Listed below are 9 silicon vacancies together with their outward shift of the neighbours, maximum shift of a host atom and defect formation energy. Each value is the result of a MACE-MPA-0 calculation performed in MACE.

```
crystal    crystal structure                                                           defect  mean outward shift of neighbours (Å)  max. shift of a host atom (Å)  defect formation energy (eV)
Si3Ge3N8                  Pm                       Si vacancy (site 2 of 3), cell of 27 atoms                                   0.0                            0.2                         11.30
VNiSi           half-Heusler                                     Si vacancy, cell of 23 atoms                                   0.0                            0.0                          3.48
CoMoSi          half-Heusler                                     Si vacancy, cell of 23 atoms                                   0.0                            0.0                          3.19
SiGe             zinc blende                                     Si vacancy, cell of 31 atoms                                  -0.3                            0.3                          2.07
TaW2MoSi8               P2/m  Si vacancy (next to 1 Mo, 5 Si, 2 Ta and 2 W), cell of 23 atoms                                   0.0                            0.1                          2.01
SiGe2                   P3m1                       Si vacancy (site 1 of 2), cell of 23 atoms                                  -0.3                            0.5                          1.95
Si                       R-3                       Si vacancy (site 1 of 2), cell of 31 atoms                                   0.2                            0.6                          0.94
Si4GeC3                 Amm2                       Si vacancy (next to 2 C), cell of 31 atoms                                   0.1                            0.4                          0.54
Si3Sn2                   R3m                       Si vacancy (site 1 of 6), cell of 29 atoms                                  -0.5                            2.2                         -0.62
```

A higher defect formation energy mostly goes together with a smaller maximum shift of a host atom in this table. The tendency does not hold for the Si vacancy in Si3Ge3N8 and the Si vacancy in CoMoSi: with 11.30 eV the defect formation energy of the Si vacancy in Si3Ge3N8 is higher than the 3.19 eV of the Si vacancy in CoMoSi, while the maximum shift of a host atom of the Si vacancy in Si3Ge3N8, 0.2 Å, is larger than that of the Si vacancy in CoMoSi, 0.0 Å. The defects considered are neutral. Their energies are given relative to the pure elements, with which atoms are exchanged.